Volume per atom and density of states near the Fermi level for a set of crystals that contain hafnium

This table holds the volume per atom and density of states near the Fermi level of 7 crystals that contain hafnium. All values were computed in VASP 6.6.1 at the PBE level.

```
crystal             volume per atom (Å³)  DOS within 0.2 eV of the Fermi level (states/eV per atom)
HfVMo2 (P2/m)                      16.46                                                        1.1
YHf2Ta (Pmm2)                      23.08                                                        1.0
HfRh3 (Cu3Au type)                 15.29                                                        0.9
Hf2CoPd2Si4 (Imm2)                 16.98                                                        0.5
HfCo2PdSi4 (Pm)                    13.91                                                        0.4
Hf2RuSiN4 (Pmmm)                   10.68                                                        0.4
HfTaN2 (P4/mmm)                    11.20                                                        0.4
```

The volume per atom and the density of states near the Fermi level tend to go together. A larger volume per atom usually comes with a higher density of states near the Fermi level. Compare YHf2Ta and HfVMo2: the volume per atom is 23.08 Å³ for YHf2Ta and 16.46 Å³ for HfVMo2, while the density of states near the Fermi level is 1.0 states/eV per atom and 1.1 states/eV per atom. So here the larger volume per atom goes with the lower density of states near the Fermi level. The 3 crystals that contain silicon have a mean density of states near the Fermi level of 0.4 states/eV per atom, the others one of 0.9 states/eV per atom.